For 11 bromine-doped crystals, the maximum gap near the Fermi level and distance to the site's neighbours were calculated in the unnamed plane-wave code at the PBEsol level and are listed below.

| crystal | crystal structure | defect | max. gap near the Fermi level (eV) | mean distance to neighbours (Å) |
|---|---|---|---|---|
| BaSi2 | Pnma | Br-doped, cell of 24 atoms | 0.24 | 3.174 |
| Cd4Te3S | Pmm2 | Br-doped, cell of 32 atoms | 0.45 | 2.908 |
| Al2CuAsSe2 | I-4m2 | Br-doped, cell of 30 atoms | 0.66 | 2.664 |
| CdCuAgSiS4 | I-4 | Br-doped, cell of 32 atoms | 0.77 | 2.795 |
| GeS2 | Fdd2 | Br-doped, cell of 36 atoms | 0.96 | 2.702 |
| SrTiO3 | I4/mcm | Br-doped, cell of 40 atoms | 1.92 | 2.420 |
| MgBe4Se4S | Imm2 | Br-doped, cell of 50 atoms | 2.27 | 2.570 |
| In2Si2O7 | C2/m | Br-doped, cell of 44 atoms | 2.44 | 2.278 |
| Ba5Ta4O15 | P-3m1 | Br-doped, cell of 24 atoms | 2.75 | 2.551 |
| ZnI2 | – | Br-doped, sheet, cell of 36 atoms | 2.76 | 2.433 |
| LiH3C3N3ClO3 | R3m | Br-doped, cell of 56 atoms | 4.59 | 2.141 |

As a general tendency, a larger maximum gap near the Fermi level goes with a smaller distance to the site's neighbours in this table. Compare Br-doped Ba5Ta4O15 with Br-doped SrTiO3. The maximum gap near the Fermi level of Br-doped Ba5Ta4O15 is larger (2.75 eV against 1.92 eV), yet its distance to the site's neighbours (2.551 Å) is larger than that of Br-doped SrTiO3 (2.420 Å).

Of all entries, Br-doped BaSi2 has the largest distance to the site's neighbours at 3.174 Å, while Br-doped LiH3C3N3ClO3 has the smallest at 2.141 Å. Averaged over the 4 crystals that contain oxygen, the distance to the site's neighbours is 2.348 Å, against 2.749 Å for the rest.